## Calculated density, volume per atom and band gap of crystals with the zinc-blende structure that contain chlorine

For 6 crystals with the zinc-blende structure that contain chlorine, the density, volume per atom and band gap were calculated with PBE, using VASP. The table collects the results. The mean atomic mass is not a calculated result. It follows directly from the formula.

```
crystal,density (g/cm³),volume per atom (Å³),band gap (eV),mean atomic mass (u)
NaCl,1.59,30.57,4.85,29.22
KCl,1.40,44.25,4.73,37.27
CsCl,2.35,59.58,4.33,84.18
AgCl,4.29,27.73,1.29,71.66
CuCl,4.10,20.03,0.53,49.50
CdCl,3.45,35.54,0.00,73.93
```

The largest band gap belongs to NaCl (4.85 eV), the smallest band gap to CdCl (0.00 eV). The density and the band gap tend to move in opposite directions: a higher density usually comes with a smaller band gap. Compare AgCl with CdCl: a higher density for AgCl (4.29 g/cm³ against 3.45 g/cm³) comes with a larger band gap (1.29 eV against 0.00 eV).

As a rule, PBE gives slightly large volumes and hence slightly low densities.